Substitution energy and change in volume per atom of gallium-doped crystals from calculation

For 9 gallium-doped crystals, the substitution energy and change in volume per atom listed here were calculated with PET-OMat-S, using UPET.

```
crystal    crystal structure                                                                 defect  substitution energy (eV)  change in volume (%)
Al6InSb7                 R3m                                             Ga-doped, cell of 56 atoms                      -0.2                 -0.74
MnCo2Ge              Heusler                                             Ga-doped, cell of 32 atoms                      -0.1                 -0.22
AlSb             zinc blende                                             Ga-doped, cell of 32 atoms                       0.0                 -0.02
Al2AsP                    Cm  Ga-doped, −3.6% biaxial strain in the (11-20) plane, cell of 36 atoms                       0.4                  0.01
HfSi2                   Cmcm                                             Ga-doped, cell of 30 atoms                       0.1                  0.33
SiSn                    R-3m                                             Ga-doped, cell of 28 atoms                      -0.1                  0.48
W3Si5Ge                   Cm                                             Ga-doped, cell of 27 atoms                       0.6                  0.65
HfSi2SnO8              I-4m2                                             Ga-doped, cell of 36 atoms                       4.9                  2.03
SiO2                P4_12_12                                             Ga-doped, cell of 24 atoms                       5.7                  3.69
```

Between Ga-doped Al6InSb7 and Ga-doped SiO2 lies the full spread in substitution energy, from -0.2 eV to 5.7 eV. Crystals with a larger change in volume per atom mostly have a higher substitution energy as well. An exception appears with Ga-doped SiSn and Ga-doped Al2AsP. Although Ga-doped SiSn has the larger change in volume per atom (0.48 % against 0.01 %), its substitution energy of -0.1 eV is lower than the 0.4 eV of Ga-doped Al2AsP. Among the 5 crystals that contain silicon, the mean substitution energy is 2.2 eV, compared with 0.0 eV for the remaining ones.